**Computed gap between filled and empty levels, defect formation energy and outward shift of the neighbours: point defects in crystals that contain hydrogen**

In the table, 11 point defects in crystals that contain hydrogen are given with their gap between filled and empty levels, defect formation energy and outward shift of the neighbours, which were obtained from PBE calculations in the unnamed code.

```
crystal    crystal structure                                      defect  gap between filled and empty levels (eV)  defect formation energy (eV)  mean outward shift of neighbours (Å)
AgHF2                   R-3m                Ag vacancy, cell of 51 atoms                                     0.000                          0.60                                  0.37
LiHO                       –         Li vacancy, sheet, cell of 23 atoms                                     0.000                          5.02                                  0.18
CsNaH2O2                  Pm                Na vacancy, cell of 47 atoms                                     0.000                          2.95                                  1.23
LuHS                  P4/nmm                 S vacancy, cell of 23 atoms                                     0.000                          3.65                                 −0.01
InHO2                 Pmn2_1                In vacancy, cell of 31 atoms                                     0.034                          8.89                                  0.16
KNaH2S2                   Pm   H vacancy (site 2 of 2), cell of 35 atoms                                     0.195                          1.55                                 −0.05
Ba2CoH6O6             P2_1/c   H vacancy (site 1 of 3), cell of 29 atoms                                     0.215                          0.89                                  0.30
CaH2                    Pnma  H vacancy (11-fold site), cell of 47 atoms                                     0.860                          1.15                                  0.01
CuAsH2O4              Pna2_1   O vacancy (site 1 of 4), cell of 31 atoms                                     0.864                          1.19                                 −0.24
RbNaH2O2                  Pm         Na-on-Rb antisite, cell of 48 atoms                                     2.561                          0.09                                 −0.19
Al5HO8                P6_3mc   O vacancy (site 2 of 4), cell of 27 atoms                                     2.756                          6.54                                 −0.03
```

When the crystals are compared by gap between filled and empty levels, those with the larger values are mostly found to have a smaller outward shift of the neighbours. This does not hold for every pair. The H vacancy in Ba2CoH6O6 has a larger gap between filled and empty levels than the S vacancy in LuHS (0.215 eV against 0.000 eV), but a larger outward shift of the neighbours (0.30 Å against −0.01 Å).

All defects are taken as neutral. Their energies are given for atoms exchanged with the pure elements.